Calculations with r2SCAN in VASP supplied the volume per atom, density of states near the Fermi level and formation energy shown below for 12 crystals that contain platinum. The column of mean atomic mass is fixed by the formula of each crystal and is not a computed result.

```
crystal       structure  mean atomic mass (u)  volume per atom (Å³)  DOS within 0.2 eV of the Fermi level (states/eV per atom)  formation energy (eV/atom)
Co7Pt             Fm-3m                    76                  11.6                                                      0.820                      -0.037
TiNb2Cu6Pt         P4mm                    81                  13.7                                                      0.788                      -0.082
Ni3PtGe4             Pm                    83                  14.1                                                      0.315                      -0.328
Cu2AgPt            Pmm2                   108                  14.0                                                      0.328                      -0.017
PtW2Ge5          P4/mmm                   116                  15.9                                                      0.704                       0.593
La2Zn3Pt3          Amm2                   132                  20.3                                                      0.523                      -0.749
CuPtW2             Pmm2                   157                  14.7                                                      0.483                       0.058
ScPt3        Cu3Au type                   158                  15.8                                                      0.667                      -1.125
Pt2WMo               Pm                   167                  15.3                                                      0.713                      -0.176
HfPt2Sn         Heusler                   172                  18.0                                                      0.474                      -0.796
LaPt2       cubic Laves                   176                  19.9                                                      0.362                      -1.175
PtBi2         CdI2 type                   204                  27.7                                                      0.576                      -0.219
```

Of the crystals listed, PtBi2 has the largest volume per atom, at 27.7 Å³, and Co7Pt the smallest, at 11.6 Å³. A larger volume per atom generally goes with a higher mean atomic mass in this table, with some exceptions. Compared with Pt2WMo, La2Zn3Pt3 has the larger volume per atom (20.3 Å³ against 15.3 Å³) and yet the lower mean atomic mass (132 u against 167 u). Another exception concerns PtW2Ge5 and CuPtW2. Of the two, PtW2Ge5 has the larger volume per atom, 15.9 Å³ as opposed to 14.7 Å³, whereas its mean atomic mass is lower: 116 u for PtW2Ge5 and 157 u for CuPtW2.